Point defects in crystals that contain cadmium: maximum gap near the Fermi level and defect formation energy

The table lists the maximum gap near the Fermi level and defect formation energy of 19 point defects in crystals that contain cadmium. All values were calculated with PBEsol in Quantum ESPRESSO.

```
crystal     crystal structure                                                                                         defect  max. gap near the Fermi level (eV)  defect formation energy (eV)
Mg2ZnCdO4                R-3m                                                            Mg-on-Cd antisite, cell of 32 atoms                               2.013                        -3.285
Mg2Zn3CdO6               P3m1                                                            Zn-on-Cd antisite, cell of 48 atoms                               1.423                        -0.586
Zn3Cd3SeS5               P3m1                                              Zn-on-Cd antisite (site 3 of 3), cell of 36 atoms                               0.533                        -0.456
Cd5Te3Se2                  Cm                                              Se-on-Te antisite (site 2 of 3), cell of 30 atoms                               0.394                        -0.352
Zn3CdSeS3                P3m1                                                               O interstitial, cell of 33 atoms                               0.721                        -0.139
Cd4Te2SeS                  Pm                                                             Te-on-S antisite, cell of 32 atoms                               0.220                         0.364
CdSi2SnO6                C2/c                                                            Sn-on-Cd antisite, cell of 40 atoms                               2.647                         0.636
Cd5HgS6                  P3m1                                              Hg-on-Cd antisite (site 4 of 5), cell of 36 atoms                               0.512                         0.924
CdS               zinc blende                                                               H interstitial, cell of 33 atoms                               0.966                         1.619
Zn2CdHgS4                P3m1  S vacancy (next to 3 Hg and 1 Zn), +2.4% biaxial strain in the (0001) plane, cell of 31 atoms                               0.926                         1.757
CdHgSeS                   R3m                    Hg-on-Se antisite, −3% biaxial strain in the (0001) plane, cell of 28 atoms                               0.301                         2.335
CdZnS2                    R3m                                                              Cd interstitial, cell of 29 atoms                               0.719                         2.708
Cd2TeSe                 P-4m2                                                                   Se vacancy, cell of 31 atoms                               1.083                         2.728
Cd4PbS5                  C2/m                                                     S vacancy (next to 6 Cd), cell of 29 atoms                               0.458                         2.822
Zn4CdSe5                  R3m                                                     Se vacancy (site 4 of 5), cell of 29 atoms                               0.959                         3.584
Na2Cd3S4                P-43m                                                     Na vacancy (site 2 of 2), cell of 35 atoms                               1.322                         3.599
Mg4ZnCdO6                  Cm                                            O vacancy (next to 1 Cd and 3 Mg), cell of 35 atoms                               1.806                         4.409
MgZn2CdO4                  Cm                                                     Zn vacancy (site 1 of 2), cell of 31 atoms                               0.859                         5.881
Mg5CdO6                  C2/m                                                     Mg vacancy (site 1 of 3), cell of 23 atoms                               2.657                         7.857
```

In this table, maximum gap near the Fermi level and defect formation energy show no clear relation. The highest defect formation energy in the table belongs to the Mg vacancy in Mg5CdO6 (7.857 eV). The lowest defect formation energy belongs to the Mg-on-Cd antisite in Mg2ZnCdO4 (-3.285 eV). All defects are neutral. Their energies refer to atoms exchanged with the pure elements.